## The band gaps of crystals that contain sulfur

GPAW 26.7.0 calculations with PBEsol gave the band gaps of the 8 crystals that contain sulfur in the table. A note on structures. These were relaxed with r2SCAN before the calculations here. Unlike the other columns, the mean atomic mass needs no calculation. The formula gives it.

| crystal | structure | band gap (eV) | mean atomic mass (u) |
|---|---|---|---|
| Hg4Te2SeS | P3m1 | 0.000 | 146.07 |
| Cd4TeSe2S | P3m1 | 0.000 | 95.91 |
| ZnPbSeS | P4/mmm | 0.000 | 95.90 |
| Cd2HgSeS2 | Imm2 | 0.186 | 94.75 |
| Pb2TeS | R-3m | 0.481 | 143.51 |
| FeS2 | Pnnm | 0.775 | 39.99 |
| HfPt2SnS8 | C2/c | 0.862 | 78.65 |
| ZnCu2SiS4 | I-4 | 1.534 | 43.60 |

In this table, 4 crystals contain selenium. Their mean band gap is 0.046 eV. The remaining crystals average 0.913 eV. The band gap and the mean atomic mass tend to move in opposite directions in this table. A crystal with a larger band gap will most often have a lower mean atomic mass. A few may break the pattern. The trend does not hold for every pair. Compare Pb2TeS with ZnPbSeS. The band gap of Pb2TeS is 0.481 eV, that of ZnPbSeS is 0.000 eV. But the mean atomic mass of Pb2TeS is higher, at 143.51 u against 95.90 u. A known pattern: band gaps from PBEsol are mostly smaller than measured.